Table of maximum zone-centre phonon frequency without LO shift, lattice parameter a, band gap and minimum optical phonon frequency for crystals of space group Fm-3m that contain zinc

The table holds the maximum zone-centre phonon frequency without LO shift, lattice parameter a, band gap and minimum optical phonon frequency of 6 crystals of space group Fm-3m that contain zinc. All values are my own calculations with PBEsol, run in the unnamed plane-wave code.

```
crystal    max. phonon at Γ, no LO shift (cm⁻¹)   a (Å)  band gap (eV)  min. optical phonon at Γ (cm⁻¹)
Ba2ZnWO6                                    808  8.0798           2.98                              106
Ba2ZnMoO6                                   776  8.0598           2.23                              107
Zn2Ni6C                                     701  7.2056           0.00                              128
MnZnF6                                      653  7.6063           1.51                              -71
TiZn3                                       249  6.0944           0.00                              160
HfZn3                                       188  6.2772           0.00                              131
```

As a rule, a larger lattice parameter a goes with a larger band gap in this table.

With PBEsol, the calculated band gaps usually come out smaller than the measured values. A negative value in this table of phonon frequencies stands for an imaginary frequency. I take that to mean the structure is not stable in this form.